## Formation energy and mean nearest-neighbour distance of crystals of space group Pn-3m

Each of the 10 crystals of space group Pn-3m in the table was calculated with PET-OMAD-S using UPET, and the columns give their formation energy and mean nearest-neighbour distance.

| crystal | formation energy (eV/atom) | mean nearest-neighbour distance (Å) |
|---|---|---|
| Li2S | -0.99 | 2.243 |
| NaLi3S2 | -1.22 | 2.575 |
| Ga3CdPt2 | -0.42 | 2.618 |
| Zn3Sb2 | 0.17 | 2.710 |
| Mg3Sb2 | -0.25 | 2.856 |
| Cd3Sb2 | 0.15 | 2.900 |
| Hg3Sb2 | 0.22 | 2.918 |
| Mg3Bi2 | -0.11 | 2.929 |
| Cd3Bi2 | 0.22 | 2.980 |
| Sn3Bi2 | 0.23 | 3.111 |

The largest mean nearest-neighbour distance in the table belongs to Sn3Bi2 (3.111 Å), the smallest to Li2S (2.243 Å). On the whole, the mean nearest-neighbour distance is larger where the formation energy is higher.

An exception is found in Zn3Sb2 and Mg3Bi2, where the crystal with the higher formation energy, Zn3Sb2 (0.17 eV/atom against -0.11 eV/atom), has the smaller mean nearest-neighbour distance, 2.710 Å against 2.929 Å. Only one element differs between the members of the series Zn3Sb2 2.710 Å, Cd3Sb2 2.900 Å, Hg3Sb2 2.918 Å, moving down a group, and the mean nearest-neighbour distance increases throughout.